Density, elastic constant C33 and shear modulus calculated for crystals of space group R-3m

We consider 7 crystals of space group R-3m. Their density, elastic constant C33 and shear modulus were calculated at the MACE-MPA-0 level with MACE and are listed in the table.

| crystal | density (g/cm³) | C33 (GPa) | shear modulus (GPa) |
|---|---|---|---|
| LuYHg6 | 13.03 | 84.67 | 10.7 |
| CsPd2O3 | 5.61 | 79.71 | 18.8 |
| Nb2FePt3 | 14.30 | 355.06 | 106.9 |
| Li2ScTaIr4 | 14.22 | 308.58 | 79.2 |
| IrMo | 15.94 | 553.55 | 139.3 |
| Fe2Ni3 | 8.43 | 349.17 | 76.1 |
| ScMnIn2Ni4 | 7.92 | 223.79 | 38.4 |

Of all entries, IrMo shows the highest density and CsPd2O3 the lowest, at 15.94 g/cm³ and 5.61 g/cm³ respectively. Crystals with a higher elastic constant C33 tend to have a higher density as well, although the trend is not strict. Compared with LuYHg6, Fe2Ni3 has a higher elastic constant C33 (349.17 GPa versus 84.67 GPa) but a density that is lower (8.43 g/cm³ versus 13.03 g/cm³), contrary to the general tendency. The elastic constant C33 hardly distinguishes Nb2FePt3 from Fe2Ni3, with 355.06 GPa and 349.17 GPa. Their densities, however, are 14.30 g/cm³ and 8.43 g/cm³.